The table lists the density of states near the Fermi level and volume per atom of 9 crystals of space group Cmcm, which we calculate with LDA in VASP.

```
crystal  DOS within 0.2 eV of the Fermi level (states/eV per atom)  volume per atom (Å³)
TiSi2                                                         0.26                13.678
MoB                                                           0.44                10.045
BaGe                                                          0.34                30.820
CaSn                                                          0.50                28.348
NiHO2                                                         0.35                 7.483
MoSi2                                                         0.39                13.343
ThAl                                                          1.00                25.404
Rh2W                                                          0.80                13.833
HfB                                                           0.60                12.404
```

The volume per atom and the density of states near the Fermi level show no clear relation in this table. Close agreement in volume per atom, 13.678 Å³ for TiSi2 and 13.833 Å³ for Rh2W, comes with a clear difference in density of states near the Fermi level, 0.26 states/eV per atom and 0.80 states/eV per atom. The largest volume per atom belongs to BaGe, with 30.820 Å³. At the other end, the volume per atom of NiHO2 is smallest, with 7.483 Å³. Calculations with LDA usually underestimate volumes slightly, which makes the densities slightly too high.